**Computed distance to the site's neighbours and density of states near the Fermi level for point defects in crystals that contain silicon**

We used VASP 6.6.1 with PBE to calculate the distance to the site's neighbours and density of states near the Fermi level of 11 point defects in crystals that contain silicon. The table shows the values.

| crystal | crystal structure | defect | mean distance to neighbours (Å) | DOS within 0.4 eV of the Fermi level (states/eV per atom) |
|---|---|---|---|---|
| SnGeSiC | P3m1 | 25% N | 1.8339 | 0.17 |
| Si5Ge3SnC3 | P3m1 | 20% Al | 1.9887 | 0.16 |
| TaSiC2 | P3m1 | 11.1% Al | 2.0554 | 0.33 |
| NiSi2 | fluorite | Ru-doped, cell of 24 atoms | 2.4027 | 0.28 |
| Co2NiSi6 | P-3m1 | Ga-doped, cell of 36 atoms | 2.4078 | 0.28 |
| Co3NiSi8 | Pm-3m | Ru-doped, cell of 48 atoms | 2.4292 | 0.33 |
| CaAlSi | P-6m2 | Ge-doped, cell of 24 atoms | 2.4580 | 0.36 |
| Ni3PdSi4 | Pm | 8.33% Pt | 2.6157 | 0.31 |
| ZrHfTi2Si4 | Pm | 12.5% As | 2.6902 | 0.41 |
| Ti2PtIrSi4 | Pm | 25% Sc | 2.7014 | 0.50 |
| ZrTiSi2 | Pmn2_1 | 25% Hf | 2.7670 | 0.38 |

At 0.50 states/eV per atom, the density of states near the Fermi level of Ti2PtIrSi4 with 25% Sc is the highest in the set. The density of states near the Fermi level of Si5Ge3SnC3 with 20% Al is the lowest, at 0.16 states/eV per atom. Crystals with a larger distance to the site's neighbours mostly have a higher density of states near the Fermi level as well. For Ga-doped Co2NiSi6 and TaSiC2 with 11.1% Al the order is not as expected. Ga-doped Co2NiSi6 has a larger distance to the site's neighbours (2.4078 Å against 2.0554 Å) and a lower density of states near the Fermi level (0.28 states/eV per atom against 0.33 states/eV per atom). The 3 crystals that contain titanium have a mean density of states near the Fermi level of 0.43 states/eV per atom. The others have a mean of 0.28 states/eV per atom.